We calculated the density, formation energy and lattice parameter a of 13 crystals of space group I-42m that contain tellurium with PBEsol, using the unnamed code. The table collects the results.

```
crystal     density (g/cm³)  formation energy (eV/atom)   a (Å)
Th4AsP3Te4              8.7                      -1.188  5.9595
Au2HgSiTe4              7.8                      -0.023  6.3095
NaGa2CuTe4              5.1                      -0.304  6.1318
K2AlInTe4               4.7                      -0.718  8.5262
BaNa2SiTe4              4.4                      -0.828  8.0170
Ga2InCuTe4              5.6                      -0.095  6.6119
Ga3InTe4                6.3                      -0.186  8.0060
LiGa2CuTe4              5.4                      -0.387  6.0196
Al3GaTe4                5.3                      -0.112  7.9222
Tl2HgSiTe4              7.9                      -0.179  8.3261
GaIn3Te4                6.5                      -0.257  8.2923
ZnAu2SnTe4              7.3                      -0.113  6.2787
MgAg2GeTe4              5.5                      -0.208  6.3303
```

The lattice parameter a ranges from 5.9595 Å for Th4AsP3Te4 up to 8.5262 Å for K2AlInTe4. In this table the density and the lattice parameter a show no clear relation. Mean lattice parameter a: 6.2544 Å for the 3 crystals that contain copper, 7.3968 Å for all others. The density of LiGa2CuTe4 is 5.4 g/cm³, that of Al3GaTe4 5.3 g/cm³, close to each other. Yet the lattice parameter a is 6.0196 Å for LiGa2CuTe4 and 7.9222 Å for Al3GaTe4.